Band gap and mean nearest-neighbour distance in a set of films with (101) faces

Here we look at 8 films with (101) faces. Their band gap and mean nearest-neighbour distance were calculated with AM05, using SIESTA 5.4.2, and are given in the table.

| crystal | crystal structure | film | band gap (eV) | mean nearest-neighbour distance (Å) |
|---|---|---|---|---|
| KInTe2(101) | I4/mcm | 5.7 Å | 1.92 | 3.0025 |
| Na4SeS(101) | P4/mmm | 15.3 Å | 2.40 | 2.8601 |
| BaZn2As2(101) | I4/mmm | 11.7 Å | 0.43 | 2.6736 |
| NiRu(101) | P4/mmm | 10.5 Å | 0.00 | 2.4970 |
| SrCo2As2(101) | I4/mmm | 7.5 Å | 0.00 | 2.4329 |
| TaP4(101) | P4/mmm | 5.4 Å | 0.00 | 2.2866 |
| Cu3SeO2(101) | – | 8 Å, Se at the surface | 0.00 | 1.9808 |
| Cu3SO2(101) | – | 8 Å, S at the surface | 0.00 | 1.9537 |

KInTe2(101) comes out with the largest mean nearest-neighbour distance in the table, 3.0025 Å, while Cu3SO2(101) has the smallest, 1.9537 Å. When we compare the band gap with the mean nearest-neighbour distance, we see that a larger band gap usually comes with a larger mean nearest-neighbour distance. This does not hold for Na4SeS(101) and KInTe2(101), though: the band gap of Na4SeS(101) is larger (2.40 eV compared with 1.92 eV), yet its mean nearest-neighbour distance is smaller than that of KInTe2(101) (2.8601 Å compared with 3.0025 Å).